## Table of calculated lattice parameter a, Debye temperature and estimated Vickers hardness: crystals with the zinc-blende structure

We calculate the lattice parameter a, Debye temperature and estimated Vickers hardness of 10 crystals with the zinc-blende structure with PBE+D3(BJ), using VASP 6.6.1, and collect the values in the table below.

| crystal | a (Å) | elastic Debye temperature (K) | estimated Vickers hardness (GPa) |
|---|---|---|---|
| GaN | 4.5177 | 608 | 15.7 |
| InP | 5.8930 | 291 | 4.7 |
| InN | 5.0163 | 362 | 7.6 |
| GaAs | 5.6803 | 329 | 6.3 |
| InSb | 6.5446 | 188 | 2.9 |
| GaSb | 6.1324 | 250 | 4.5 |
| GaP | 5.4450 | 433 | 8.0 |
| InAs | 6.1138 | 230 | 3.7 |
| BP | 4.5054 | 1081 | 25.6 |
| AlP | 5.4501 | 543 | 7.1 |

InSb has the largest lattice parameter a in the table, at 6.5446 Å, and BP the smallest, at 4.5054 Å. In general, the estimated Vickers hardness falls as the lattice parameter a rises, although not in every case. Counter to this tendency, the estimated Vickers hardness of GaSb (4.5 GPa) is higher than that of InAs (3.7 GPa), even though the lattice parameter a of GaSb is larger (6.1324 Å vs 6.1138 Å).